**Table of surface energy and mean nearest-neighbour distance for films with (110) faces that contain ruthenium**

Here we collect 11 films with (110) faces that contain ruthenium and list their surface energy and mean nearest-neighbour distance. All values were calculated with MACE-MPA-0, using MACE.

```
crystal       crystal structure    film  surface energy (J/m²)  mean nearest-neighbour distance (Å)
Fe2NiRu(110)             P4/mmm   6.3 Å                   2.03                               2.4763
NbAlRu2(110)             P4/mmm   8.8 Å                   2.12                               2.6387
RuOsAs4(110)               P2/m   5.3 Å                   0.99                               2.4260
TiCuRuW(110)               P4mm   8.8 Å                   1.84                               2.5511
FeRu(110)             CsCl type   6.3 Å                   2.17                               2.5401
TaNbRu2(110)             P4/mmm   8.7 Å                   2.16                               2.6445
Al2CuRu(110)             P4/mmm   8.5 Å                   1.59                               2.5478
NiCu3Ru(110)               I4mm   7.1 Å                   1.71                               2.4726
YRuBi(110)         half-Heusler   7.1 Å                   0.78                               2.7971
ScRu(110)             CsCl type   6.8 Å                   1.88                               2.7300
CoRuSi4(110)               C2/m  10.7 Å                   1.66                               2.3136
```

The mean nearest-neighbour distance runs from 2.3136 Å for CoRuSi4(110) up to 2.7971 Å for YRuBi(110). For this set of crystals, mean nearest-neighbour distance and surface energy appear to be unrelated.